The table below lists the ionisation energy and electron affinity of 14 films that contain sulfur, calculated with r2SCAN in VASP. The structures themselves were relaxed with PBEsol, not with the method used for the values.

```
crystal            crystal structure                    film  ionisation energy (eV)  electron affinity (eV)
MgZnSeS(11-20)                   R3m                   4.0 Å                     6.3                   3.091
MgCdSeS(11-20)                     –  8 Å, Se at the surface                     6.3                   3.712
Mg5SeS4(11-20)                   R3m                   6.0 Å                     6.2                   2.748
Zn3Cd2SeS4(11-20)                R3m                   7.9 Å                     6.2                   3.814
ZnCd4Se2S3(100)                 Imm2                   6.2 Å                     6.1                   3.864
MgCd3S4(010)                  P2_1/m                   3.8 Å                     5.7                   4.056
ZnCd2Te2S(11-20)                P3m1                   8.6 Å                     5.6                   3.702
Hg5Se4S(11-20)                   R3m                   8.6 Å                     5.5                   4.695
CdHg2Te2S(010)                     –  14 Å, S at the surface                     5.4                   5.021
Ag2S(100)                       Cmcm                   7.0 Å                     5.1                   4.048
Pb3Te2S(100)                  I4/mmm                   8.9 Å                     4.8                   3.917
Ge4SnTe4S(11-20)                 R3m                   8.4 Å                     4.8                   3.978
Ge3TeSeS(11-20)                 P3m1                   6.0 Å                     4.7                   4.159
GeSnTeS(11-20)                   R3m                   6.2 Å                     4.5                   4.091
```

As a rule, the larger the electron affinity, the lower the ionisation energy, though not without exceptions. Pb3Te2S(100) and Hg5Se4S(11-20) break the rule: Hg5Se4S(11-20) has a larger electron affinity (4.695 eV against 3.917 eV) and still a higher ionisation energy (5.5 eV against 4.8 eV). The 3 crystals that contain germanium have a mean ionisation energy of 4.7 eV, the others one of 5.7 eV. Compare MgCd3S4(010) and GeSnTeS(11-20): the electron affinity is almost equal (4.056 eV against 4.091 eV), while the ionisation energy is 5.7 eV against 4.5 eV.